In the table below, 10 crystals of space group Cm are listed together with their band gaps, which were calculated with RPBE using GPAW. Relaxation of the crystal structures had been carried out with PBEsol in advance. The mean atomic mass is included for reference. It is obtained from the formula, not from the calculations. Measured band gaps are usually larger than those calculated with RPBE.

```
crystal      mean atomic mass (u)  band gap (eV)
Mn2MoSiO7                      31            0.4
Mn2SiTeO7                      34            1.1
Na3Cu5O4                       38            0.9
Mg3Zn3Se2S4                    46            1.7
Ta3VO10                        54            0.8
Si7Sn5                         66            0.0
TaNbSe5                        96            0.0
ZnCdHg4S6                      98            0.3
Ge2Sb2Te5                     114            0.0
Au4Pb2SbAs3                   155            0.0
```

For most entries, a larger band gap is accompanied by a lower mean atomic mass. An exception is found in Mg3Zn3Se2S4 and Mn2MoSiO7: Mg3Zn3Se2S4 has the larger band gap of the two (1.7 eV against 0.4 eV), yet its mean atomic mass is higher than that of Mn2MoSiO7 (46 u against 31 u).